Crystals of space group R3m: effective electron mass, elastic constant C11 and bulk modulus

Listed are 9 crystals of space group R3m with their effective electron mass, elastic constant C11 and bulk modulus, as calculated with PBE+D3(BJ) in the unnamed code.

```
crystal	electron mass (mₑ)	C11 (GPa)	bulk modulus (GPa)
MoSeS	0.575	209	59.8
Mo2TeSeS2	0.540	196	59.7
MoTeS	0.493	180	59.5
BiSbSeS2	0.237	97	39.2
BiSbSe2S	0.258	90	38.5
GaInSeS	0.118	83	30.1
ScBiTe2Se	0.629	80	40.9
In4SeS3	0.111	72	29.3
La4Te3S3	0.754	65	31.0
```

The elastic constant C11 ranges from 65 GPa for La4Te3S3 to 209 GPa for MoSeS. A higher bulk modulus tends to go with a higher elastic constant C11. ScBiTe2Se departs from this: its bulk modulus is higher than that of BiSbSe2S (40.9 GPa against 38.5 GPa), yet its elastic constant C11 is lower (80 GPa against 90 GPa). Crystals that contain molybdenum, 3 in number, average an elastic constant C11 of 195 GPa, the others 81 GPa.